Crystals that contain bromine: band gap and elastic constant C33

The table covers 9 crystals that contain bromine. Each row gives the band gap and elastic constant C33 as calculated with r2SCAN in the unnamed plane-wave code.

| crystal | structure | band gap (eV) | C33 (GPa) |
|---|---|---|---|
| ThBrN | P4/nmm | 3.0 | 14 |
| K4BrCl3 | R-3m | 5.2 | 26 |
| CsBa2AsBr2 | P-6m2 | 1.4 | 41 |
| RbKBr2 | P4/mmm | 4.8 | 42 |
| LiNbBr3 | P6_3/mmc | 0.0 | 48 |
| Ag3Br2Cl | P-3m1 | 1.3 | 55 |
| RbSn2AsBr2 | P-6m2 | 0.0 | 60 |
| SrNiBr6 | R-3m | 0.0 | 60 |
| LaSc2S4Br | P4/mmm | 1.0 | 78 |

There is a tendency for the band gap to be smaller where the elastic constant C33 is higher. LaSc2S4Br has a higher elastic constant C33 than LiNbBr3 (78 GPa vs. 48 GPa), yet the band gap of LaSc2S4Br is larger: 1.0 eV vs. 0.0 eV. LaSc2S4Br has the highest elastic constant C33 in the table at 78 GPa, and ThBrN the lowest elastic constant C33 at 14 GPa.